## A look at band gaps in crystals of space group R-3m that contain oxygen

For 14 crystals of space group R-3m that contain oxygen, the band gaps listed here come from calculations with WC, carried out in FLEUR. The geometry of each crystal came from an earlier relaxation with PBE, a method other than the one used for the values here. The mean atomic mass listed in the table is not a result of the calculations. It follows directly from the chemical formula.

```
crystal     mean atomic mass (u)  band gap (eV)
LiCoO2                     24.47           0.96
Cu3AgO2                    55.08           0.63
VO                         33.47           0.59
NiO                        37.35           0.81
Hf2Sn3O10                  58.21           0.98
Zr3Hf2O10                  52.71           3.30
MgMnO2                     27.81           0.56
LaCuO2                     58.61           2.44
Ti2O3                      28.75           0.54
ZnCdCu8O10                 42.31           0.00
MgCd4O5                    55.39           0.00
MnCoO2                     36.47           0.00
Mg8ZnCdO10                 26.61           2.21
Hf2Ti3O10                  44.04           1.45
```

With a mean atomic mass of 58.21 u for Hf2Sn3O10 and 58.61 u for LaCuO2, the two crystals are nearly matched, but their band gap is not, at 0.98 eV and 2.44 eV. Knowing the mean atomic mass of a crystal here says little about its band gap, as the two do not follow each other in any clear way.